Crystals of space group Pm-3m that contain carbon: density of states near the Fermi level, volume per atom and density

We calculated the density of states near the Fermi level, volume per atom and density of 12 crystals of space group Pm-3m that contain carbon with r2SCAN, using VASP. The results are shown in the table below. The column with the mean atomic mass is different from the others, because it depends only on the formula and not on any calculation.

```
crystal  DOS within 0.2 eV of the Fermi level (states/eV per atom)  mean atomic mass (u)  volume per atom (Å³)  density (g/cm³)
Ti4CN3                                                        0.35                  30.7                 9.664             5.27
AlNi3C                                                        0.39                  43.0                10.464             6.83
LaC6                                                          0.34                  30.1                10.613             4.72
ZrTa3C4                                                       0.28                  85.3                11.543            12.27
Hf4CN3                                                        0.26                  96.0                11.707            13.62
Ni3PbC                                                        0.63                  79.1                12.020            10.92
Zr4CN3                                                        0.29                  52.4                12.313             7.06
Hf4BC3                                                        0.25                  95.1                12.777            12.36
LuRu3C                                                        0.56                  98.0                13.904            11.71
Re3SnC                                                        0.99                 137.9                14.176            16.15
Ti3InC                                                        0.63                  54.1                15.195             5.91
Lu3AlC                                                        0.12                 112.8                21.143             8.86
```

The volume per atom and the mean atomic mass tend to go together here. In most cases, a crystal whose volume per atom is larger also has a mean atomic mass that is higher, although there can be exceptions. We can see an exception when we compare Ti3InC with Hf4CN3. Ti3InC has the larger volume per atom (15.195 Å³ against 11.707 Å³), and yet its mean atomic mass of 54.1 u is lower than the 96.0 u of Hf4CN3. Let us look at one more case that does not follow the pattern. For Zr4CN3 the volume per atom is 12.313 Å³ and for ZrTa3C4 it is 11.543 Å³, so Zr4CN3 has the larger volume per atom. Even so, its mean atomic mass of 52.4 u is lower than the value of 85.3 u for ZrTa3C4. We might expect a steady trend when one element moves down its group. In Ti4CN3 9.664 Å³, Zr4CN3 12.313 Å³, Hf4CN3 11.707 Å³, however, the volume per atom goes up at some steps and down at others. Among these crystals, the volume per atom is largest for Lu3AlC, where it reaches 21.143 Å³. It is smallest for Ti4CN3, at 9.664 Å³.